The mean nearest-neighbour distance, elastic constant C44, transverse speed of sound and density given here for 10 crystals that contain iodine are results of MACE-MPA-0 calculations run in MACE 0.3.16.

| crystal | structure | mean nearest-neighbour distance (Å) | C44 (GPa) | transverse speed of sound (km/s) | density (g/cm³) |
|---|---|---|---|---|---|
| NaYBiI | P4/mmm | 3.17 | 12 | 1.8 | 5.646 |
| Y3C2I | P-3m1 | 2.63 | 28 | 2.8 | 5.388 |
| Cs2IBr | P4/mmm | 3.89 | 3 | 1.1 | 4.232 |
| Cd2PI | R-3m | 2.85 | 9 | 1.5 | 6.073 |
| Cs2AuBiI6 | P4/mmm | 3.26 | 5 | 1.2 | 5.037 |
| CuI | zinc blende | 2.63 | 19 | 1.6 | 5.615 |
| K2TaI6 | Fm-3m | 3.08 | 7 | 1.2 | 4.475 |
| CsRbICl | P4mm | 3.43 | 2 | 1.1 | 3.195 |
| Th2AsIO2 | P4mm | 2.63 | 35 | 2.3 | 9.158 |
| Pt2IN | P-4m2 | 2.23 | 13 | 1.2 | 11.430 |

Th2AsIO2 has the highest elastic constant C44 in the set, 35 GPa, while CsRbICl has the lowest elastic constant C44, 2 GPa. The transverse speed of sound and the elastic constant C44 tend to rise together across the table. Compared with Pt2IN, Cd2PI goes against the tendency. Its transverse speed of sound is higher (1.5 km/s against 1.2 km/s), but its elastic constant C44 is lower (9 GPa against 13 GPa).